**Calculated outward shift of the neighbours, maximum shift of a host atom and defect formation energy for point defects in crystals that contain molybdenum**

The table lists outward shift of the neighbours, maximum shift of a host atom and defect formation energy for 8 point defects in crystals that contain molybdenum. All values were calculated with PET-OMat-S in UPET.

| crystal | crystal structure | defect | mean outward shift of neighbours (Å) | max. shift of a host atom (Å) | defect formation energy (eV) |
|---|---|---|---|---|---|
| Hf2Mo2C3 | R3m | C vacancy (site 1 of 3), cell of 27 atoms | −0.03 | 0.136 | 1.7 |
| W2MoSi6 | C2/m | Si vacancy (next to 5 Si and 5 W), cell of 26 atoms | −0.01 | 0.116 | 2.3 |
| TiNbMo2 | C2/m | Mo vacancy, cell of 31 atoms | 0.00 | 0.092 | 3.0 |
| TaWMoP3 | Amm2 | W-on-Mo antisite, cell of 30 atoms | 0.00 | 0.004 | 0.5 |
| VMo3N4 | P-3m1 | N vacancy (next to 3 Mo and 3 V), cell of 31 atoms | 0.02 | 0.046 | 2.1 |
| W2MoSi5Ge | I4mm | Mo-on-Si antisite (site 3 of 5), cell of 36 atoms | 0.03 | 0.037 | 2.5 |
| MoTeS | – | Mo vacancy, sheet, cell of 35 atoms | 0.04 | 0.130 | 3.8 |
| LaMo6S8 | R-3 | La-on-Mo antisite, cell of 30 atoms | 0.11 | 0.815 | 0.5 |

The outward shift of the neighbours of the La-on-Mo antisite in LaMo6S8 is the largest here, at 0.11 Å. That of the C vacancy in Hf2Mo2C3 is the smallest, at −0.03 Å. Outward shift of the neighbours and maximum shift of a host atom show no clear relation in this table. All defects here carry no charge. Energies refer to atoms exchanged with the pure elements.